**Calculated density, band gap, formation energy and mean nearest-neighbour distance for crystals that contain magnesium**

We look at 10 crystals that contain magnesium. Their density, band gap, formation energy and mean nearest-neighbour distance were calculated with PBEsol. The code was VASP.

```json
[
  {"crystal": "MgCu3O4", "structure": "Pm", "density (g/cm³)": 5.2, "band gap (eV)": 0.00, "formation energy (eV/atom)": -1.00, "mean nearest-neighbour distance (Å)": 1.91},
  {"crystal": "Mg3Sb2", "structure": "P-3m1", "density (g/cm³)": 4.1, "band gap (eV)": 0.18, "formation energy (eV/atom)": -0.37, "mean nearest-neighbour distance (Å)": 2.88},
  {"crystal": "MgSb2", "structure": "I4/mmm", "density (g/cm³)": 6.1, "band gap (eV)": 0.00, "formation energy (eV/atom)": -0.05, "mean nearest-neighbour distance (Å)": 3.13},
  {"crystal": "MgZr2ZnO6", "structure": "R3", "density (g/cm³)": 5.3, "band gap (eV)": 4.33, "formation energy (eV/atom)": -2.93, "mean nearest-neighbour distance (Å)": 2.03},
  {"crystal": "Mg4AuRh3", "structure": "Im-3m", "density (g/cm³)": 8.3, "band gap (eV)": 0.00, "formation energy (eV/atom)": -0.48, "mean nearest-neighbour distance (Å)": 2.70},
  {"crystal": "MgSc2ZnAl2O8", "structure": "Imm2", "density (g/cm³)": 4.0, "band gap (eV)": 3.75, "formation energy (eV/atom)": -3.01, "mean nearest-neighbour distance (Å)": 1.96},
  {"crystal": "BaLi2MgP2O8", "structure": "P-3", "density (g/cm³)": 3.9, "band gap (eV)": 5.85, "formation energy (eV/atom)": -2.73, "mean nearest-neighbour distance (Å)": 1.74},
  {"crystal": "LiMg2Cd3O8", "structure": "R3m", "density (g/cm³)": 5.0, "band gap (eV)": 0.00, "formation energy (eV/atom)": -1.13, "mean nearest-neighbour distance (Å)": 2.05},
  {"crystal": "MgZnO2", "structure": "F-43m", "density (g/cm³)": 4.3, "band gap (eV)": 1.65, "formation energy (eV/atom)": -2.09, "mean nearest-neighbour distance (Å)": 1.97},
  {"crystal": "MgHg3O4", "structure": "Pm", "density (g/cm³)": 9.0, "band gap (eV)": 0.00, "formation energy (eV/atom)": -0.83, "mean nearest-neighbour distance (Å)": 2.11}
]
```

The highest density in the table belongs to MgHg3O4. The lowest belongs to BaLi2MgP2O8. Sort the crystals by density. The band gap then mostly falls along the list. So a higher density tends to go with a smaller band gap. MgZr2ZnO6 and Mg3Sb2 are one exception. The density of MgZr2ZnO6 is higher (5.3 g/cm³ against 4.1 g/cm³). But its band gap is larger (4.33 eV against 0.18 eV). The density of MgCu3O4 is 5.2 g/cm³. For MgZr2ZnO6, it is 5.3 g/cm³, nearly the same. But the band gap values are 0.00 eV and 4.33 eV.

Measured band gaps are usually larger than those from PBEsol. Calculations of this kind leave one question open: can all these crystals be made? Some exist only on paper.